### Computed band gaps of crystals of space group I-4

The table lists the band gaps of 7 crystals of space group I-4, which we calculate with TPSS in VASP 6.6.1. We take the crystal structures as relaxed with r2SCAN and do not relax them again. The formula alone fixes the mean atomic mass, so the calculations do not affect it.

| crystal | band gap (eV) | mean atomic mass (u) |
|---|---|---|
| Ga2HgSe4 | 1.11 | 93.7 |
| Ga2CuAuSe4 | 0.00 | 89.5 |
| Ga2CuAgSe4 | 0.31 | 78.3 |
| Al2CdSe4 | 2.33 | 68.9 |
| CdCuGe2P4 | 0.00 | 55.6 |
| Hf2NbGaO8 | 3.14 | 54.0 |
| Hf2NbVO8 | 0.46 | 52.4 |

Across the table, the band gap gives no clear guide to the mean atomic mass. Averaged over the 3 crystals that contain copper, the band gap comes to 0.10 eV, against 1.76 eV for the rest.

Whether all of these crystals can be made lies beyond what such calculations show, and some are known only on paper.